### Crystals of space group R-3m that contain ruthenium: elastic constant C44, Young's modulus and elastic constant C13

Here we collect the elastic constant C44, Young's modulus and elastic constant C13 of 7 crystals of space group R-3m that contain ruthenium. Every value was calculated with SevenNet-l3i5, using SevenNet.

```
crystal       C44 (GPa)  Young's modulus (GPa)  C13 (GPa)
Cu3Ru2             35.5                    134      109.8
NiRuGe4             4.9                     22      111.8
Al2Cu3Ru3          19.4                     79      102.1
Ru5Si4Ge           58.7                    158      228.6
Al4NiRu            19.8                     52       85.5
Al4CuRu            18.4                     62       74.8
Co2Ni2RuSi10       31.1                     74      153.4
```

The elastic constant C44 ranges from 4.9 GPa for NiRuGe4 up to 58.7 GPa for Ru5Si4Ge. If you sort the crystals by Young's modulus, the elastic constant C44 generally climbs along with it, if not at every single step. Not all crystals follow this pattern. The Young's modulus is higher for Al2Cu3Ru3 (79 GPa) than for Al4NiRu (52 GPa), whereas the elastic constant C44 of Al2Cu3Ru3 (19.4 GPa) is lower than that of Al4NiRu (19.8 GPa).